Below are the transverse speed of sound and Young's modulus of 16 crystals of space group I4/mcm, obtained from PBEsol calculations in VASP 6.6.1.

| crystal | transverse speed of sound (km/s) | Young's modulus (GPa) |
|---|---|---|
| NaHF2 | 2.86 | 54.76 |
| KInSe2 | 1.71 | 34.34 |
| KHCl2 | 2.07 | 21.70 |
| AlInTe2 | 1.81 | 46.30 |
| Zr2Fe | 2.08 | 88.55 |
| Mn2B | 4.94 | 485.30 |
| InTlSe2 | 1.43 | 38.23 |
| BaZrO3 | 3.53 | 201.42 |
| Cs3MgCl5 | 1.53 | 19.12 |
| GaTlSe2 | 1.52 | 42.09 |
| KHF2 | 2.48 | 38.29 |
| Sc2Fe | 2.20 | 61.14 |
| KHBr2 | 1.53 | 18.19 |
| Hf2Ge | 2.81 | 244.79 |
| SrTe2 | 1.93 | 53.30 |
| InTlTe2 | 1.44 | 39.37 |

Among these crystals, the transverse speed of sound is highest for Mn2B (4.94 km/s) and lowest for InTlSe2 (1.43 km/s). Ordered by Young's modulus, the crystals fall roughly into the same order of transverse speed of sound. Compared with KHCl2, GaTlSe2 has a higher Young's modulus (42.09 GPa against 21.70 GPa) but a lower transverse speed of sound (1.52 km/s against 2.07 km/s), contrary to the trend. Another counterexample concerns SrTe2 and KHF2. Although SrTe2 has the higher Young's modulus of the two (53.30 GPa versus 38.29 GPa), its transverse speed of sound is lower (1.93 km/s versus 2.48 km/s). Splitting the table into the 3 crystals that contain thallium and the rest gives a mean transverse speed of sound of 1.46 km/s for the first group and 2.42 km/s for the second. In the series KHF2 2.48 km/s, KHCl2 2.07 km/s, KHBr2 1.53 km/s, where a single element descends one group of the periodic table, the transverse speed of sound drops at each step.